### Comparing elastic constant C33, density and elastic constant C44 among crystals that contain tellurium

For 9 crystals that contain tellurium, we collect here the elastic constant C33, density and elastic constant C44 as calculated with rVV10 using the unnamed code.

| crystal | structure | C33 (GPa) | density (g/cm³) | C44 (GPa) |
|---|---|---|---|---|
| In2GeBi2Te7 | P-3m1 | 42 | 6.692 | 11.50 |
| Bi5PTe3Se3 | P3m1 | 48 | 7.381 | 27.42 |
| Zr3Te5Se | R3 | 40 | 5.968 | 13.46 |
| ZnPbTeSe | R3m | 29 | 6.005 | 5.46 |
| TaWTe4 | P-3m1 | 50 | 8.824 | 13.53 |
| In2Ge2Te5 | P-3m1 | 42 | 6.068 | 12.38 |
| Ge2Sb2Te5 | P-3m1 | 50 | 5.996 | 30.56 |
| GeBi2Te4 | R-3m | 45 | 7.001 | 26.98 |
| Ta5Te2 | I4/mmm | 76 | 12.539 | 9.57 |

Looking down the table, the crystals with a higher density mostly show a higher elastic constant C33 as well. Still, there are departures from the trend, such as In2GeBi2Te7 and Ge2Sb2Te5. Here In2GeBi2Te7 has the higher density, at 6.692 g/cm³ against 5.996 g/cm³, while its elastic constant C33 is lower, at 42 GPa against 50 GPa. Splitting the table helps here: the 3 crystals that contain selenium average 39 GPa in elastic constant C33, the remaining ones 51 GPa. With a density of 6.005 g/cm³ for ZnPbTeSe and 5.996 g/cm³ for Ge2Sb2Te5, the two are almost alike in this respect, but their elastic constant C33 is quite different: 29 GPa against 50 GPa. Of all entries, Ta5Te2 shows the highest elastic constant C33, 76 GPa, and ZnPbTeSe the lowest, 29 GPa.

It is worth keeping in mind that such calculations say nothing about whether every one of these crystals can be made. Some are known only on paper.